Band gaps: results for crystals that contain tellurium

For 8 crystals that contain tellurium, we calculated band gaps with PW91 in Quantum ESPRESSO 7.5. The results are in the table. The structures were relaxed beforehand with PBEsol. The column with mean atomic mass needs no calculation. The formula fixes it.

```
crystal             mean atomic mass (u)  band gap (eV)
AgAuTe (Cmcm)                     144.15          0.000
RbHfAgTe3 (P2_1/m)                125.77          0.205
AgSbTe2 (R-3m)                    121.21          0.000
Nb5Te4 (I4/m)                     108.33          0.000
NaSbTe2 (R-3m)                     99.99          0.741
Mg2HgTe2Se (P3m1)                  97.23          0.437
LiSbTe2 (R-3m)                     95.97          0.732
ScBiTeO2 (I4mm)                    82.71          0.685
```

In most cases, the crystal with the higher mean atomic mass has the smaller band gap. Not all crystals follow this. RbHfAgTe3 has a higher mean atomic mass than Nb5Te4, 125.77 u against 108.33 u. Its band gap, 0.205 eV, is still larger than the 0.000 eV of Nb5Te4. The same holds for NaSbTe2 and ScBiTeO2. NaSbTe2 has a higher mean atomic mass than ScBiTeO2 (99.99 u and 82.71 u). Its band gap, however, is larger (0.741 eV and 0.685 eV). For the 3 crystals that contain silver, the band gap averages 0.068 eV. The remaining crystals average 0.519 eV.